For 10 crystals of space group I4_1/amd, the band gap, lattice parameter a and density were calculated in CP2K at the rev-vdW-DF2 level and are listed below. The mean atomic mass is not a calculated result. It follows directly from the formula.

<table>
<tr><th>crystal</th><th>band gap (eV)</th><th>a (Å)</th><th>mean atomic mass (u)</th><th>density (g/cm³)</th></tr>
<tr><td>LiScO2</td><td>3.87</td><td>4.2017</td><td>21.0</td><td>3.43</td></tr>
<tr><td>TiNbN2</td><td>0.00</td><td>4.3432</td><td>42.2</td><td>6.86</td></tr>
<tr><td>LiGaO2</td><td>2.99</td><td>4.1006</td><td>27.2</td><td>5.01</td></tr>
<tr><td>SnO2</td><td>0.97</td><td>4.0616</td><td>50.2</td><td>5.78</td></tr>
<tr><td>Si</td><td>0.00</td><td>4.8154</td><td>28.1</td><td>3.01</td></tr>
<tr><td>AlAg</td><td>0.00</td><td>4.0492</td><td>67.4</td><td>6.59</td></tr>
<tr><td>TiAl</td><td>0.00</td><td>3.8459</td><td>37.4</td><td>3.81</td></tr>
<tr><td>ZrHfN2</td><td>0.00</td><td>4.5442</td><td>74.4</td><td>10.55</td></tr>
<tr><td>ZrO2</td><td>3.82</td><td>4.0217</td><td>41.1</td><td>4.73</td></tr>
<tr><td>LiTlO2</td><td>0.33</td><td>4.6505</td><td>60.8</td><td>8.14</td></tr>
</table>

- Density ranges from 3.01 g/cm³ for Si up to 10.55 g/cm³ for ZrHfN2.
- Crystals with a higher density mostly have a higher mean atomic mass as well, though not in every case.
- One exception: LiGaO2 has the higher density (5.01 g/cm³ against 3.81 g/cm³ for TiAl), yet its mean atomic mass (27.2 u) is lower than that of TiAl (37.4 u).
- The lower density of TiAl despite its heavier atoms comes from the space they occupy, 16.296 Å³ per atom against 9.002 Å³ for LiGaO2.